# Substitution energy and maximum gap near the Fermi level of germanium-doped crystals that contain sulfur

For each of 7 germanium-doped crystals that contain sulfur, the following table gives the substitution energy and maximum gap near the Fermi level as calculated with r2SCAN+D3(BJ) in the unnamed code.

```
crystal    crystal structure                      defect  substitution energy (eV)  max. gap near the Fermi level (eV)
HfS3                  P2_1/m  Ge-doped, cell of 32 atoms                       4.7                                0.31
WS2                 P6_3/mmc  Ge-doped, cell of 24 atoms                       4.0                                0.59
CuInS2                 I-42d  Ge-doped, cell of 32 atoms                       2.8                                0.53
GaS                     R-3m  Ge-doped, cell of 28 atoms                       2.3                                1.11
CdCu2SiS4             Pmn2_1  Ge-doped, cell of 32 atoms                       1.0                                1.32
SnS2               CdI2 type  Ge-doped, cell of 27 atoms                       0.9                                1.65
Sb2S3                   Pnma  Ge-doped, cell of 40 atoms                       0.8                                0.77
```

Crystals with a higher substitution energy tend to have a smaller maximum gap near the Fermi level. This does not hold for Ge-doped CdCu2SiS4 compared with Ge-doped Sb2S3. With a higher substitution energy, 1.0 eV versus 0.8 eV, Ge-doped CdCu2SiS4 nonetheless has a larger maximum gap near the Fermi level, 1.32 eV versus 0.77 eV.

In these calculations the defects carry no charge, and the energies are referenced to the pure elements, with which atoms are exchanged.